## Calculated maximum shift of a host atom, density of states near the Fermi level and outward shift of the neighbours for silicon vacancies

I ran 17 silicon vacancies through the unnamed code at the PBEsol level. The table gives their maximum shift of a host atom, density of states near the Fermi level and outward shift of the neighbours.

| crystal | crystal structure | defect | max. shift of a host atom (Å) | DOS within 0.4 eV of the Fermi level (states/eV per atom) | mean outward shift of neighbours (Å) |
|---|---|---|---|---|---|
| Si7Ge4C | Cm | Si vacancy (site 1 of 7), cell of 35 atoms | 0.913 | 0.2 | −0.459 |
| Si4GeSn5 | R3m | Si vacancy (next to 3 Ge and 1 Sn), cell of 29 atoms | 1.941 | 0.2 | −0.453 |
| Si4GeC | P3m1 | Si vacancy (next to 1 Ge and 3 Si), cell of 23 atoms | 0.440 | 0.2 | −0.421 |
| HfTiSi4 | F222 | Si vacancy (10-fold site), cell of 35 atoms | 0.053 | 0.4 | −0.011 |
| Pd5PtSi2Ge | Pm | Si vacancy (next to 8 Pd and 1 Pt), cell of 26 atoms | 0.194 | 0.4 | 0.036 |
| W3Si5Ge | Fmm2 | Si vacancy (next to 1 Ge, 4 Si and 5 W), cell of 26 atoms | 0.141 | 0.3 | −0.012 |
| Co3NiSi4 | R3 | Si vacancy (next to 6 Co, 1 Ni and 6 Si), cell of 31 atoms | 0.120 | 0.4 | −0.015 |
| BaMg2Zn2Si3 | P-4m2 | Si vacancy (5-fold site), cell of 31 atoms | 0.486 | 0.2 | −0.129 |
| TiPdSi2 | Pmc2_1 | Si vacancy (next to 3 Pd, 2 Si and 4 Ti), cell of 31 atoms | 0.358 | 0.6 | −0.054 |
| Ti2SiGe | Pm | Si vacancy (site 4 of 4), cell of 31 atoms | 0.141 | 0.7 | −0.029 |
| NbW2Si6 | C222 | Si vacancy (next to 3 Nb, 5 Si and 2 W), cell of 35 atoms | 0.150 | 0.3 | −0.042 |
| WSiGe | Cm | Si vacancy (next to 5 Ge and 5 W), cell of 35 atoms | 0.193 | 0.3 | −0.038 |
| Ti3Pd3Pt2Si8 | Pm | Si vacancy (next to 3 Pd, 2 Pt, 5 Si and 3 Ti), cell of 31 atoms | 0.316 | 0.5 | −0.049 |
| TiTaSi4 | Amm2 | Si vacancy (site 2 of 4), cell of 29 atoms | 0.273 | 0.3 | −0.060 |
| WSiC2 | R3m | Si vacancy, cell of 27 atoms | 0.309 | 0.4 | 0.285 |
| HfTiIr2Si4 | Pm | Si vacancy (site 4 of 4), cell of 31 atoms | 0.675 | 0.5 | −0.087 |
| W2Si3Ge | Cmmm | Si vacancy (next to 2 Ge, 3 Si and 5 W), cell of 23 atoms | 0.165 | 0.3 | −0.033 |

There is a rough inverse trend. A larger maximum shift of a host atom mostly comes with a smaller outward shift of the neighbours. The Si vacancy in Ti2SiGe and the Si vacancy in WSiC2 are a counterexample. With 0.309 Å against 0.141 Å, the Si vacancy in WSiC2 has the larger maximum shift of a host atom. But its outward shift of the neighbours is larger: 0.285 Å, against −0.029 Å for the Si vacancy in Ti2SiGe. The mean outward shift of the neighbours is 0.032 Å for the 5 crystals that contain tungsten. For all others it is −0.144 Å.